Density of states near the Fermi level and defect formation energy of point defects in crystals that contain hafnium

The density of states near the Fermi level and defect formation energy given here for 7 point defects in crystals that contain hafnium were obtained by calculation, using PBE as implemented in CP2K.

```
crystal     crystal structure                                                                    defect  DOS within 0.4 eV of the Fermi level (states/eV per atom)  defect formation energy (eV)
Hf2S                 P6_3/mmc                                               S vacancy, cell of 23 atoms                                                       0.48                         4.239
BaHfAl4                   R3m  Ba interstitial, +1% biaxial strain in the (111) plane, cell of 25 atoms                                                       0.53                         5.531
HfN                 rock salt                                          N interstitial, cell of 33 atoms                                                       0.28                         2.641
HfTi2N3                 P-3m1                                              Hf vacancy, cell of 23 atoms                                                       0.35                         2.772
Zr2HfTiSi8                 Cm                                       Ti-on-Zr antisite, cell of 24 atoms                                                       0.28                         0.582
HfTi4N5                  I4/m                       N vacancy (next to 1 Hf and 5 Ti), cell of 29 atoms                                                       0.45                         2.886
Hf2Si2PI                 P4mm                                               I vacancy, cell of 23 atoms                                                       0.35                         2.409
```

There is a tendency, with some exceptions, for the defect formation energy to be higher in crystals where the density of states near the Fermi level is higher. Not every pair follows the trend. The I vacancy in Hf2Si2PI, whose density of states near the Fermi level is higher than that of the N interstitial in HfN (0.35 states/eV per atom versus 0.28 states/eV per atom), has a defect formation energy of 2.409 eV, which is lower than the 2.641 eV found for the N interstitial in HfN.